## Crystals that contain zinc, calculated band gaps

For 10 crystals that contain zinc we have calculated the band gaps with M06-2X, and the runs were done in VASP. The results are tabulated below. These runs used structures relaxed previously with HSE06. The column of mean atomic mass comes from the chemical formula, not from the calculations.

```
crystal     structure  mean atomic mass (u)  band gap (eV)
Mg3ZnC4N8          C2                  18.6          7.181
MgZnC2N4   I2_12_12_1                  21.2          7.170
MgZn3C4N8          C2                  23.8          7.053
ZnCN2           I-42d                  26.4          7.059
ZnSnO3         I4/mcm                  46.4          5.500
ZnSiAs2         I-42d                  60.8          3.766
ZnSiSbAs           C2                  72.5          3.156
ZnSiSbAs   I2_12_12_1                  72.5          3.064
ZnSiSbAs           Pc                  72.5          3.410
ZnSiSb2         I-42d                  84.2          3.065
```

The largest band gap in the table belongs to Mg3ZnC4N8 (7.181 eV), and the smallest to ZnSiSbAs (I2_12_12_1) (3.064 eV). Where the mean atomic mass is higher, the band gap is mostly smaller, though not in every case. ZnCN2 goes against this: its mean atomic mass is higher than that of MgZn3C4N8 (26.4 u against 23.8 u), yet its band gap is larger (7.059 eV against 7.053 eV). The 5 crystals that contain silicon have a mean band gap of 3.292 eV, against 6.793 eV for the others. It should be kept in mind that calculations of this sort leave open whether all these crystals can be made, and that some are only hypothetical.